**Calculated gap between filled and empty levels, substitution energy, change in volume per atom and distance to the site's neighbours across lithium-doped crystals**

Covered here: 7 lithium-doped crystals, each with its gap between filled and empty levels, substitution energy, change in volume per atom and distance to the site's neighbours as calculated by PBEsol in VASP.

\begin{tabular}{lrrrrrr}
\hline
crystal & crystal structure & defect & gap between filled and empty levels (eV) & substitution energy (eV) & change in volume (\%) & mean distance to neighbours (Å) \\
\hline
BaSnO3 & cubic perovskite & Li-doped, cell of 40 atoms & 0.000 & 4.98 & -0.452 & 2.873 \\
Zn2Al3GaO8 & R-3m & Li-doped, cell of 28 atoms & 0.000 & 1.09 & -0.526 & 1.965 \\
NaIO4 & I4\_1/a & Li-doped, cell of 24 atoms & 1.747 & 0.20 & -1.996 & 2.532 \\
Na3ClO & Pm-3m & Li-doped, cell of 40 atoms & 2.101 & -0.53 & -1.422 & 1.921 \\
NaI & rock salt & Li-doped, cell of 32 atoms & 3.602 & 0.17 & -1.291 & 3.079 \\
NaLaO2 & R-3m & Li-doped, cell of 28 atoms & 3.942 & -0.09 & -0.975 & 2.550 \\
NaF & rock salt & Li-doped, cell of 32 atoms & 6.246 & -0.18 & -2.012 & 2.192 \\
\hline
\end{tabular}

Crystals with a larger gap between filled and empty levels mostly have a lower substitution energy, though there are exceptions. Li-doped NaLaO2 and Li-doped Na3ClO run against this tendency: Li-doped NaLaO2 has the larger gap between filled and empty levels of the two (3.942 eV against 2.101 eV), yet its substitution energy is higher (-0.09 eV against -0.53 eV). The defects are neutral, and their energies are for atoms exchanged with the pure elements.